### Density and lattice parameter a across crystals of space group Pnma that contain ruthenium

For 7 crystals of space group Pnma that contain ruthenium, the table gives the density and lattice parameter a as calculated with r2SCAN in the unnamed code.

| crystal | density (g/cm³) | a (Å) |
|---|---|---|
| ZrRuSi | 7.565 | 6.509 |
| ZrRuP | 8.100 | 6.451 |
| RuGe | 9.807 | 5.926 |
| RuSi | 7.986 | 5.733 |
| CaRuO3 | 5.542 | 5.539 |
| Ru2Si | 9.814 | 5.264 |
| Al2Ru | 6.197 | 5.045 |

The lattice parameter a says little about the density in this set of crystals. Of all entries, ZrRuSi has the largest lattice parameter a (6.509 Å) and Al2Ru the smallest lattice parameter a (5.045 Å).